## Calculated lattice parameter a, band gap and density of crystals of space group Pn-3m

For 6 crystals of space group Pn-3m, the lattice parameter a, band gap and density were calculated with LDA. The program used was GPAW. The table below shows the results.

\begin{tabular}{lrrr}
\hline
crystal & a (Å) & band gap (eV) & density (g/cm³) \\
\hline
Cu2O & 4.18 & 0.7 & 6.49 \\
Cu2S & 4.82 & 1.3 & 4.72 \\
Ag2O3 & 4.93 & 0.0 & 7.30 \\
Cu2Se & 5.08 & 1.7 & 5.21 \\
Cu2O3 & 4.59 & 0.0 & 6.03 \\
Bi2O3 & 5.46 & 0.0 & 9.52 \\
\hline
\end{tabular}

When the crystals are compared by band gap, those with a larger band gap mostly have a lower density. The tendency does not hold for Cu2O and Cu2O3. For Cu2O, the band gap is 0.7 eV and the density is 6.49 g/cm³. For Cu2O3, they are 0.0 eV and 6.03 g/cm³. So Cu2O has the larger band gap but the higher density. Consider the series Cu2O 0.7 eV, Cu2S 1.3 eV, Cu2Se 1.7 eV. One element is replaced by the next one down the same group, and each time the band gap increases.

Densities from LDA are usually slightly higher than measured, because the calculated volumes are slightly smaller.